**Calculated band gaps of crystals of space group R3m**

The table lists the band gaps of 11 crystals of space group R3m, calculated with r2SCAN+rVV10 in VASP 6.6.1. All structures were taken from prior relaxations with PBEsol. The mean atomic masses were derived from the formulas alone.

```
crystal    mean atomic mass (u)  band gap (eV)
W3Mo4                       134          0.000
SrAg4SbAs                   102          0.000
RuSnAs2                      92          0.000
Bi4SbAs3                    148          0.000
TiMoN2                       43          0.000
Y2Sc2InN5                    45          0.955
InBN2                        38          1.121
CdZnS2                       60          1.830
Ga2CdO4                      45          2.052
ZnBeS2                       35          3.184
Ca3AsPO8                     27          5.112
```

Crystals with a higher mean atomic mass mostly had a smaller band gap. CdZnS2 (mean atomic mass 60 u, band gap 1.830 eV) and TiMoN2 (mean atomic mass 43 u, band gap 0.000 eV) did not fit: the crystal with the higher mean atomic mass had the larger band gap.